## Crystals of four elements: calculated density and mean nearest-neighbour distance

We calculate the density and mean nearest-neighbour distance of 17 crystals of four elements with PBEsol in VASP 6.6.1, and the table below gives the results. We take the mean atomic mass from the formula, not from the calculations.

| crystal | density (g/cm³) | mean atomic mass (u) | mean nearest-neighbour distance (Å) |
|---|---|---|---|
| ScV2Ni2N5 (Cmmm) | 4.05 | 33.4 | 1.78 |
| BaSrGe2S6 (P-6m2) | 4.19 | 56.3 | 2.57 |
| Mg2Zn3CdO6 (R3) | 5.02 | 37.8 | 1.98 |
| Zn2AuSbO4 (P2/m) | 7.75 | 64.2 | 2.05 |
| SnPbSeS (P4/mmm) | 6.95 | 109.2 | 2.96 |
| Zr2HfPdSi4 (Pm) | 7.26 | 72.5 | 2.54 |
| Cs2KBiCl6 (Fm-3m) | 3.40 | 72.7 | 2.97 |
| Hg6Te2Se3S (P3m1) | 7.90 | 144.0 | 2.66 |
| Sc2Hf2CuAg3 (I4mm) | 9.37 | 104.3 | 2.85 |
| Hf2TaNbC4 (Cmmm) | 12.22 | 84.9 | 2.25 |
| AlGa3P2N2 (Pm) | 4.51 | 40.8 | 2.05 |
| AlGa4In2N7 (Imm2) | 6.11 | 45.3 | 1.98 |
| AlInAsP (I2_12_12_1) | 4.28 | 61.9 | 2.45 |
| Al2B2PN3 (Fmm2) | 3.15 | 18.6 | 1.74 |
| Ta3Ir3SiGe2 (P-6) | 15.74 | 143.7 | 2.50 |
| YSc2In2N5 (R-3m) | 6.44 | 47.8 | 2.30 |
| Co2Ni2IrSi10 (R3m) | 5.95 | 47.2 | 2.30 |

The mean atomic mass tends to rise with the mean nearest-neighbour distance: where the mean nearest-neighbour distance is larger, the mean atomic mass is mostly higher too. BaSrGe2S6 and Hf2TaNbC4 go against this tendency: BaSrGe2S6 has the larger mean nearest-neighbour distance (2.57 Å against 2.25 Å), yet its mean atomic mass is lower, 56.3 u against 84.9 u. The mean nearest-neighbour distance is largest for Cs2KBiCl6, at 2.97 Å, and smallest for Al2B2PN3, at 1.74 Å.